## Calculated formation energy and mean nearest-neighbour distance of crystals that contain aluminium

Calculations with LDA in the unnamed code supplied the formation energy and mean nearest-neighbour distance shown below for 11 crystals that contain aluminium.

| crystal | structure | formation energy (eV/atom) | mean nearest-neighbour distance (Å) |
|---|---|---|---|
| Al5Sb4As | P4/mmm | 0.153 | 2.95 |
| Mg3Al4 | C2/m | 0.021 | 2.90 |
| Mg3Al2Cd2 | Cm | 0.000 | 2.94 |
| TaAl10W | P312 | -0.178 | 2.73 |
| AlIn3P2N2 | R3m | -0.188 | 2.13 |
| TiAl | R-3m | -0.196 | 2.82 |
| Al2InBP4 | R3m | -0.209 | 2.23 |
| LiAlTe2 | Amm2 | -0.501 | 2.69 |
| Al2AsP | R3m | -0.533 | 2.37 |
| Al3B5N8 | P3m1 | -0.752 | 1.62 |
| ScAlIn2O6 | Cm | -2.632 | 1.96 |

No crystal in the table exceeds the formation energy of Al5Sb4As, which is 0.153 eV/atom, and none falls below that of ScAlIn2O6, which is -2.632 eV/atom. As a rule, though not without exceptions, the crystals whose formation energy is higher also have the larger mean nearest-neighbour distance.

The tendency does not hold for AlIn3P2N2 and LiAlTe2. With a formation energy of -0.188 eV/atom, AlIn3P2N2 exceeds LiAlTe2 (-0.501 eV/atom), while its mean nearest-neighbour distance of 2.13 Å is smaller than the 2.69 Å of LiAlTe2. Among the entries, 3 crystals contain indium. Their mean formation energy is -1.010 eV/atom, while that of the others is -0.248 eV/atom.